Each row is one of 11 point defects in crystals that contain indium, and the columns give its distance to the site's neighbours, maximum atomic spin moment and change in volume per atom as calculated with r2SCAN using the unnamed plane-wave code.

```
crystal     crystal structure                      defect  mean distance to neighbours (Å)  max. spin moment of an atom (μB)  change in volume (%)
InSb              zinc blende                    6.25% Gd                             3.00                             7.127                 1.379
AlIn5Sb2P4               P3m1   S-doped, cell of 36 atoms                             2.62                             0.195                −1.310
InAs              zinc blende                    12.5% Nb                             2.58                             1.300                −0.744
In2O3                    R-3c   P-doped, cell of 30 atoms                             2.57                             0.525                 5.100
InN                 rock salt  Si-doped, cell of 32 atoms                             2.52                             0.116                 4.996
InHgAsSe                  R3m  Ti-doped, cell of 28 atoms                             2.51                             0.754                −1.013
In6SbAs2P3               P31m  Fe-doped, cell of 36 atoms                             2.46                             3.452                −1.405
NbInO4                   P2/c   P-doped, cell of 24 atoms                             2.40                             0.476                 7.097
InGaZnO4                  R3m   N-doped, cell of 28 atoms                             2.14                             0.487                 0.569
TaInO4                   P2/c                    12.5% Zn                             2.11                             0.123                −0.743
AlIn2BN4                  I-4  Zn-doped, cell of 40 atoms                             2.11                             0.106                −1.176
```

The largest change in volume per atom in the table belongs to P-doped NbInO4 (7.097 %), the smallest to Fe-doped In6SbAs2P3 (−1.405 %). Knowing the change in volume per atom of a crystal here tells you little about its distance to the site's neighbours. Averaged over the 3 crystals that contain arsenic, the change in volume per atom is −1.054 %. The remaining crystals average 1.989 %.